Here are the electronic permittivity and band gap I calculated for 7 crystals of three elements, using PBEsol as implemented in Quantum ESPRESSO 7.5. Before these calculations, the structures were relaxed with LDA. The mean atomic mass follows from the formula of each crystal and is not one of the calculated results.

| crystal | structure | electronic relative permittivity | mean atomic mass (u) | band gap (eV) |
|---|---|---|---|---|
| ScInN2 | R-3m | 8.93 | 46.9 | 1.85 |
| MgZnO2 | P4/mmm | 4.22 | 30.4 | 1.75 |
| InAlN2 | R-3m | 7.21 | 42.5 | 2.08 |
| BaTiO3 | cubic perovskite | 6.74 | 46.6 | 1.83 |
| LiAlO2 | R-3m | 3.11 | 16.5 | 6.72 |
| BaTiO3 | Amm2 | 6.24 | 46.6 | 2.05 |
| BaTiO3 | R3m | 6.22 | 46.6 | 2.15 |

The mean atomic mass and the electronic permittivity broadly go together here, so that a higher mean atomic mass usually comes with a higher electronic permittivity. BaTiO3 (Amm2) and InAlN2 go against the trend. With a mean atomic mass of 46.6 u, BaTiO3 (Amm2) lies above InAlN2 at 42.5 u, while its electronic permittivity is lower, at 6.24 against 7.21. No crystal in the table has an electronic permittivity above that of ScInN2, which is 8.93, or below that of LiAlO2, which is 3.11.